Listed here are 10 films with (010) faces that contain boron with their surface energy, work function and density of states near the Fermi level. The values come from calculations with PBE, run in GPAW 26.7.0.

<table>
<tr><th>crystal</th><th>crystal structure</th><th>film</th><th>surface energy (J/m²)</th><th>work function (eV)</th><th>DOS within 0.2 eV of the Fermi level (states/eV per atom)</th></tr>
<tr><td>VFeB2(010)</td><td>Amm2</td><td>7.5 Å</td><td>3.6</td><td>4.44</td><td>0.67</td></tr>
<tr><td>TiNbB2(010)</td><td>Amm2</td><td>6.6 Å</td><td>3.5</td><td>3.90</td><td>0.78</td></tr>
<tr><td>LiBC5(010)</td><td>Amm2</td><td>3.8 Å</td><td>3.5</td><td>5.68</td><td>0.17</td></tr>
<tr><td>NbMnB2(010)</td><td>Amm2</td><td>9.6 Å</td><td>3.3</td><td>4.28</td><td>0.70</td></tr>
<tr><td>Mn2WB4(010)</td><td>Immm</td><td>7.7 Å</td><td>3.2</td><td>5.04</td><td>0.48</td></tr>
<tr><td>FeNiB2(010)</td><td>Amm2</td><td>7.3 Å</td><td>2.9</td><td>4.69</td><td>0.56</td></tr>
<tr><td>CoNiB2(010)</td><td>Amm2</td><td>7.3 Å</td><td>2.8</td><td>4.99</td><td>0.61</td></tr>
<tr><td>CoNiB(010)</td><td>Ima2</td><td>7.5 Å</td><td>2.7</td><td>4.30</td><td>0.97</td></tr>
<tr><td>B3PN2(010)</td><td>Cm</td><td>4.0 Å</td><td>2.0</td><td>6.00</td><td>0.12</td></tr>
<tr><td>B2AsN(010)</td><td>C2/m</td><td>3.9 Å</td><td>1.1</td><td>4.85</td><td>0.20</td></tr>
</table>

A larger work function goes, on the whole, with a lower density of states near the Fermi level. Mn2WB4(010) runs against this tendency: its work function of 5.04 eV is larger than that of B2AsN(010) (4.85 eV), yet its density of states near the Fermi level, 0.48 states/eV per atom, is higher than the 0.20 states/eV per atom of B2AsN(010). CoNiB(010) shows the highest density of states near the Fermi level in the table (0.97 states/eV per atom), while B3PN2(010) shows the lowest (0.12 states/eV per atom).